I ran MACE-MPA-0 calculations in MACE 0.3.16 for 7 point defects in crystals that contain zinc, and the table gives the resulting outward shift of the neighbours and maximum shift of a host atom.

```json
[
  {"crystal": "MgZnH4O4", "crystal structure": "–", "defect": "O vacancy (3-fold site), sheet, cell of 19 atoms", "mean outward shift of neighbours (Å)": -1.1, "max. shift of a host atom (Å)": 1.1},
  {"crystal": "ZnCdTe2", "crystal structure": "P3m1", "defect": "Te vacancy (next to 3 Cd and 1 Zn), cell of 35 atoms", "mean outward shift of neighbours (Å)": -0.3, "max. shift of a host atom (Å)": 0.8},
  {"crystal": "MgZnO2", "crystal structure": "P3m1", "defect": "O vacancy (site 5 of 6), cell of 47 atoms", "mean outward shift of neighbours (Å)": -0.2, "max. shift of a host atom (Å)": 0.3},
  {"crystal": "MgZn4Cd3O8", "crystal structure": "P3m1", "defect": "O vacancy (site 5 of 8), cell of 47 atoms", "mean outward shift of neighbours (Å)": -0.1, "max. shift of a host atom (Å)": 0.5},
  {"crystal": "Mg2ZnO3", "crystal structure": "P2_1/m", "defect": "O vacancy (next to 3 Mg and 3 Zn), cell of 23 atoms", "mean outward shift of neighbours (Å)": -0.1, "max. shift of a host atom (Å)": 0.4},
  {"crystal": "MgZn2O3", "crystal structure": "P3m1", "defect": "Zn-on-Mg antisite (site 1 of 2), cell of 36 atoms", "mean outward shift of neighbours (Å)": 0.0, "max. shift of a host atom (Å)": 0.0},
  {"crystal": "Mg2Zn3O5", "crystal structure": "I-4m2", "defect": "Zn vacancy (site 1 of 2), cell of 49 atoms", "mean outward shift of neighbours (Å)": 0.2, "max. shift of a host atom (Å)": 0.3}
]
```

The Zn-on-Mg antisite in MgZn2O3 shows the smallest maximum shift of a host atom (0.0 Å), and the O vacancy in MgZnH4O4 the largest (1.1 Å). As a rule, though not without exceptions, a larger maximum shift of a host atom goes together with a smaller outward shift of the neighbours in this table. This does not hold for the O vacancy in MgZn4Cd3O8 and the O vacancy in MgZnO2. Although the maximum shift of a host atom of the O vacancy in MgZn4Cd3O8 is larger (0.5 Å compared with 0.3 Å), its outward shift of the neighbours is larger (−0.1 Å compared with −0.2 Å).